This table collects calculated elastic constant C44 and Young's modulus for 15 crystals that contain magnesium, obtained with PBEsol in SIESTA.

```
crystal           structure  C44 (GPa)  Young's modulus (GPa)
Mg3CuO4               Pm-3m      118.9                    268
Lu2MgGa             Heusler       64.7                     88
Mg2CdCu             Heusler       60.7                     73
Mg2CdAg             Heusler       59.4                     74
Mg2CdAu             Heusler       55.9                     75
MgSnO3     cubic perovskite       50.5                    184
LiMgAs         half-Heusler       36.4                     88
Mg3As2                P-3m1       31.5                     75
LaMg2Ag             Heusler       20.4                     50
K2MgH4               I4/mmm       16.0                     46
MgCdS2                 P3m1       14.8                     45
MgCd2SeS2              P3m1       13.1                     43
MgCdSe2                P3m1       12.5                     38
MgCdTe2                P3m1       10.0                     32
MgHg2Te3               P3m1        9.6                     34
```

As a tendency, the Young's modulus grows with the elastic constant C44 across these crystals. Compare Mg2CdCu and LiMgAs: the elastic constant C44 is 60.7 GPa for Mg2CdCu and 36.4 GPa for LiMgAs, yet the Young's modulus of Mg2CdCu, 73 GPa, is lower than that of LiMgAs, 88 GPa. The highest Young's modulus in the table belongs to Mg3CuO4 (268 GPa), the lowest to MgCdTe2 (32 GPa).